The table lists mean nearest-neighbour distance, effective hole mass and band gap for 6 crystals that contain lithium, calculated with PBEsol in VASP 6.6.1. Unlike the other columns, the mean atomic mass comes from the formula alone.

| crystal | structure | mean nearest-neighbour distance (Å) | mean atomic mass (u) | hole mass (mₑ) | band gap (eV) |
|---|---|---|---|---|---|
| Li6SeC | R-3m | 2.1835 | 17 | 0.43 | 0.3 |
| LiInTl2Cl6 | P4/mmm | 2.6279 | 74 | 1.06 | 1.7 |
| LiSbSe2 | P3m1 | 2.6403 | 72 | 0.07 | 0.4 |
| NaLi2LaP2 | P-3m1 | 2.6651 | 40 | 0.49 | 0.7 |
| Li3GaO3 | R32 | 1.8022 | 20 | 2.12 | 2.1 |
| Li2CS3 | C2/c | 1.9294 | 20 | 1.89 | 1.4 |

The largest band gap is found for Li3GaO3 and the smallest band gap for Li6SeC, at 2.1 eV and 0.3 eV. The effective hole mass and the band gap largely follow each other: a larger effective hole mass usually comes with a larger band gap. Li6SeC departs from this. Its effective hole mass is larger than that of LiSbSe2 (0.43 mₑ against 0.07 mₑ), yet its band gap is smaller (0.3 eV against 0.4 eV).